### Effective hole mass, longitudinal speed of sound, shear modulus and effective electron mass of crystals of two elements

What follows is a table of 10 crystals of two elements. The effective hole mass, longitudinal speed of sound, shear modulus and effective electron mass given for each were calculated in VASP with r2SCAN.

```
crystal,hole mass (mₑ),longitudinal speed of sound (km/s),shear modulus (GPa),electron mass (mₑ)
CdSe (zinc blende),0.23,3.63,15.1,0.09
Sr3As2 (Immm),0.75,3.59,12.0,0.19
AgBr (zinc blende),0.64,2.65,2.8,0.24
InI (CsCl type),0.28,2.33,7.0,0.29
SiC (wurtzite),0.70,12.43,202.7,0.35
SrTe (rock salt),0.38,3.70,22.4,0.36
KBr (rock salt),1.40,3.18,8.7,0.39
HgTe (P3_121),0.66,1.80,9.8,0.41
CsF (rock salt),1.97,2.97,10.9,0.42
SeO3 (R-3c),2.17,7.83,146.0,0.45
```

The highest longitudinal speed of sound in the table belongs to SiC (12.43 km/s), the lowest to HgTe (1.80 km/s). As a broad tendency, the crystals with the higher longitudinal speed of sound are also those with the higher shear modulus, but the tendency admits exceptions. One departure from the rule is found in AgBr, whose longitudinal speed of sound of 2.65 km/s is higher than the 1.80 km/s of HgTe, while its shear modulus of 2.8 GPa is lower than the 9.8 GPa of HgTe.